Distance to the site's neighbours and change in volume per atom computed for point defects in crystals that contain selenium

Below are distance to the site's neighbours and change in volume per atom of 11 point defects in crystals that contain selenium. All values were calculated with PBE+D3(BJ) using VASP.

| crystal | crystal structure | defect | mean distance to neighbours (Å) | change in volume (%) |
|---|---|---|---|---|
| Mo2SeS3 | Pmn2_1 | 16.7% P | 2.410 | −2.880 |
| NbWSeS3 | Pmm2 | 16.7% P | 2.439 | −0.684 |
| Mo4Se3S5 | P3m1 | As-doped, cell of 36 atoms | 2.541 | −0.851 |
| TiSn2Se6 | P-3m1 | P-doped, cell of 36 atoms | 2.578 | −2.174 |
| Mo4TeSe3S4 | P3m1 | Ta-doped, cell of 36 atoms | 2.588 | 0.483 |
| Ga4Se3S | P3m1 | Sb-doped, cell of 32 atoms | 2.612 | 0.978 |
| Sn2Se3S | P2/m | 12.5% Sb | 2.707 | 0.030 |
| Bi3TeSe2 | P-3m1 | 25% P | 2.761 | −3.333 |
| Sn3Se5S | P3m1 | Cl-doped, cell of 36 atoms | 2.808 | 0.638 |
| NbWSe3S | P3m1 | 16.7% Bi | 3.011 | 1.783 |
| HfSn2SeS5 | P3m1 | 20% Sb | 3.036 | 3.371 |

The distance to the site's neighbours and the change in volume per atom tend to increase together across the table. Counterexample: Bi3TeSe2 with 25% P, distance to the site's neighbours 2.761 Å, change in volume per atom −3.333 %, against NbWSeS3 with 16.7% P, distance to the site's neighbours 2.439 Å, change in volume per atom −0.684 %. The distance to the site's neighbours is larger for Bi3TeSe2 with 25% P, the change in volume per atom smaller. HfSn2SeS5 with 20% Sb has the largest distance to the site's neighbours in the table, 3.036 Å, and Mo2SeS3 with 16.7% P the smallest, 2.410 Å.